## Films that contain magnesium: calculated band gap, ionisation energy, surface energy and electron affinity

The band gap, ionisation energy, surface energy and electron affinity of 13 films that contain magnesium are listed in the table below. All values were calculated at the PBEsol level with GPAW.

| crystal | crystal structure | film | band gap (eV) | ionisation energy (eV) | surface energy (J/m²) | electron affinity (eV) |
|---|---|---|---|---|---|---|
| Mg3P2(11-20) | P-3m1 | 10.3 Å | 0.819 | 4.401 | 0.962 | 3.58 |
| Mg2SnS3(010) | Immm | 11.0 Å | 1.684 | 4.475 | 0.208 | 2.79 |
| MgSnO2(010) | P2_1/m | 5.3 Å | 1.464 | 4.523 | 0.877 | 3.06 |
| MgZnO2(110) | P4/mmm | 6.4 Å | 1.189 | 4.539 | 0.879 | 3.35 |
| MgGeN2(100) | Pna2_1 | 5.5 Å | 1.568 | 4.986 | 1.694 | 3.42 |
| Mg2OsH6(111) | Fm-3m | 7.6 Å | 3.164 | 5.184 | 0.550 | 2.02 |
| MgCu2O3(100) | Pmmn | 4.0 Å | 0.225 | 5.284 | 1.008 | 5.06 |
| MgZr2O5(001) | Cmcm | 10.4 Å | 3.836 | 5.404 | 1.629 | 1.57 |
| MgO(10-10) | wurtzite | 11.4 Å | 2.887 | 5.473 | 1.393 | 2.59 |
| MgSe(001) | rock salt | 5.4 Å | 2.419 | 5.609 | 0.349 | 3.19 |
| MgZn2CdO4(11-20) | P3m1 | 8.3 Å | 1.298 | 5.855 | 0.968 | 4.56 |
| MgCdSe2(110) | I-42d | 17.0 Å | 1.770 | 6.034 | 0.424 | 4.26 |
| Mg2SnO4(100) | Pbam | 7.8 Å | 1.786 | 6.551 | 1.663 | 4.76 |

On the whole, crystals with a larger electron affinity are found to have a smaller band gap. A deviation is observed for Mg2SnO4(100) compared with MgZnO2(110). Its electron affinity is larger (4.76 eV against 3.35 eV), but its band gap (1.786 eV) is larger than that of MgZnO2(110) (1.189 eV). The band gap ranges from 0.225 eV for MgCu2O3(100) to 3.836 eV for MgZr2O5(001).